Results for films that contain germanium: surface energy and work function

The table lists 8 films that contain germanium with their surface energy and work function. All values were calculated with PBE in VASP.

```
crystal          crystal structure    film  surface energy (J/m²)  work function (eV)
TiGe2(100)                    Fddd   7.6 Å                  1.467                4.15
HfTiSi3Ge(100)                  C2   4.3 Å                  1.396                4.22
SrRh2Ge2(101)               I4/mmm  11.8 Å                  1.227                4.32
WMoSi2Ge2(010)                Cmmm   8.1 Å                  1.605                4.39
SiGe2C(11-20)                 P3m1   9.0 Å                  0.578                4.57
PtGe(001)                     Pnma   6.2 Å                  0.993                4.60
TiGe(0001)                P6_3/mmc  10.1 Å                  1.193                4.61
GeSb2Se4(10-11)               R-3m  10.6 Å                  0.053                4.92
```

At the top of the range lies GeSb2Se4(10-11), with a work function of 4.92 eV. At the bottom lies TiGe2(100), with 4.15 eV. An inverse trend is visible. Crystals with a larger work function mostly show a lower surface energy. WMoSi2Ge2(010) is an exception. Its work function is larger than that of HfTiSi3Ge(100) (4.39 eV against 4.22 eV). Yet its surface energy, 1.605 J/m², is higher than that of HfTiSi3Ge(100), 1.396 J/m². The 3 crystals that contain titanium have a mean work function of 4.33 eV. For the others, the mean is 4.56 eV.